Computed distance to the site's neighbours, maximum gap near the Fermi level and change in volume per atom for hafnium-doped crystals that contain nitrogen

Calculated with PBEsol in VASP, the distance to the site's neighbours, maximum gap near the Fermi level and change in volume per atom of 13 hafnium-doped crystals that contain nitrogen are summarized in the following table.

```
crystal	crystal structure	defect	mean distance to neighbours (Å)	max. gap near the Fermi level (eV)	change in volume (%)
Ge3N4	I-43d	Hf-doped, cell of 28 atoms	2.0183	1.8	2.667
Y3Sc2InN6	P3m1	Hf-doped, cell of 36 atoms	2.2340	0.3	-0.100
YScInN3	P3m1	Hf-doped, cell of 24 atoms	2.2502	1.0	-1.916
ScIn3N4	Pm	Hf-doped, cell of 32 atoms	2.0600	0.6	0.826
Si3N4	I-43d	Hf-doped, cell of 28 atoms	2.0133	3.4	4.018
Sc3AlInN5	Cm	Hf-doped, cell of 30 atoms	2.2027	1.1	0.193
Y2ScInN4	R-3m	Hf-doped, cell of 32 atoms	2.2663	0.7	-0.301
ScAlGa2N4	Pm	Hf-doped, cell of 32 atoms	2.0452	2.6	1.058
ScAl2GaN4	Pm	Hf-doped, +3% biaxial strain in the (010) plane, cell of 32 atoms	2.0641	2.6	0.200
Zr3Ge3N8	R3	Hf-doped, cell of 28 atoms	2.0963	2.2	-0.297
ScInN2	R-3m	Hf-doped, cell of 28 atoms	2.2117	1.8	0.534
Sc3In2N5	C2/m	Hf-doped, cell of 30 atoms	2.2151	1.3	0.224
Sc2InN3	Immm	Hf-doped, cell of 30 atoms	2.2144	1.1	0.199
```

There is a clear tendency for the maximum gap near the Fermi level to be smaller in crystals whose distance to the site's neighbours is larger. One departure from this trend involves Hf-doped Sc3In2N5 and Hf-doped ScIn3N4: although the distance to the site's neighbours of Hf-doped Sc3In2N5 is larger (2.2151 Å versus 2.0600 Å), its maximum gap near the Fermi level, 1.3 eV, is larger than that of Hf-doped ScIn3N4, 0.6 eV. Likewise, Hf-doped ScAl2GaN4 shows a larger distance to the site's neighbours than Hf-doped Ge3N4 (2.0641 Å and 2.0183 Å, respectively) but a maximum gap near the Fermi level that is larger (2.6 eV against 1.8 eV). The maximum gap near the Fermi level ranges from 0.3 eV for Hf-doped Y3Sc2InN6 to 3.4 eV for Hf-doped Si3N4. Hf-doped ScIn3N4 and Hf-doped ScAl2GaN4 have nearly the same distance to the site's neighbours (2.0600 Å and 2.0641 Å) but clearly different maximum gaps near the Fermi level (0.6 eV and 2.6 eV). Separating the 8 crystals that contain indium from the rest gives mean maximum gaps near the Fermi level of 1.0 eV and 2.5 eV, respectively.